### Point defects in crystals that contain vanadium and their substitution energy, density of states near the Fermi level, change in volume per atom and distance to the site's neighbours

This table collects substitution energy, density of states near the Fermi level, change in volume per atom and distance to the site's neighbours for 6 point defects in crystals that contain vanadium, each calculated with HSE06 in the unnamed plane-wave code.

| crystal | crystal structure | defect | substitution energy (eV) | DOS within 0.4 eV of the Fermi level (states/eV per atom) | change in volume (%) | mean distance to neighbours (Å) |
|---|---|---|---|---|---|---|
| V5S4 | I4/m | Sn-doped, cell of 27 atoms | 5.625 | 0.4 | 4.3 | 2.632 |
| VPt3 | I4/mmm | Au-doped, cell of 32 atoms | 0.445 | 0.5 | 0.3 | 2.793 |
| VRh | P4/mmm | W-doped, cell of 32 atoms | 0.491 | 0.8 | 0.7 | 2.666 |
| V3Ge | Pm-3n | As-doped, cell of 32 atoms | -0.831 | 0.8 | -0.4 | 2.623 |
| V | bcc | Bi-doped, cell of 32 atoms | -0.382 | 1.0 | 2.5 | 2.755 |
| TaV2 | cubic Laves | Sc-doped, cell of 24 atoms | 1.944 | 1.0 | 2.1 | 3.071 |

Substitution energy ranges from -0.831 eV for As-doped V3Ge up to 5.625 eV for Sn-doped V5S4. As a rule, the entries with a larger change in volume per atom are also those with a higher substitution energy. The trend does not hold for Bi-doped V and W-doped VRh. Although the change in volume per atom of Bi-doped V is larger (2.5 % versus 0.7 %), its substitution energy is lower (-0.382 eV versus 0.491 eV).

The energies assume neutral defects and atoms exchanged with the pure elements.